Crystals that contain oxygen: calculated band gaps

For 16 crystals that contain oxygen, the table gives the band gaps. These values come from calculations with GLLB-SC, carried out in GPAW. The geometry of each crystal comes from an earlier relaxation with LDA. The column for mean atomic mass is determined by the formula alone, not by the calculations.

| crystal | structure | mean atomic mass (u) | band gap (eV) |
|---|---|---|---|
| HfSiO4 | I4_1/amd | 45.1 | 9.0 |
| HfO2 | I4_1/amd | 70.2 | 7.6 |
| ZrHfTi2O8 | Pm | 41.1 | 6.1 |
| LiNbO3 | R3c | 29.6 | 6.0 |
| Zr3TiO8 | I-42m | 37.5 | 5.8 |
| Al2GaInO6 | Cm | 33.5 | 5.2 |
| Ba2ZrTiO6 | Amm2 | 51.0 | 5.0 |
| SnO2 | Fd-3m | 50.2 | 4.8 |
| ZrHfTi2O8 | C222 | 41.1 | 4.5 |
| Ta2O5 | Pmm2 | 63.1 | 4.4 |
| BaCaTi2O6 | Fm-3m | 36.9 | 4.0 |
| HfTiPb2O6 | Pmm2 | 73.7 | 3.9 |
| Sr2ZnMoO6 | Fm-3m | 43.3 | 3.8 |
| SnO2 | P3_121 | 50.2 | 3.7 |
| SnPbO3 | P4mm | 74.8 | 3.3 |
| Ca4P2O | I4/mmm | 34.0 | 2.8 |

We see no systematic link between the mean atomic mass and the band gap among these crystals. The largest band gap in the table belongs to HfSiO4, at 9.0 eV, and the smallest to Ca4P2O, at 2.8 eV. Grouping by whether they contain hafnium, we find a mean band gap of 6.2 eV for the 5 that do and 4.4 eV for those that do not.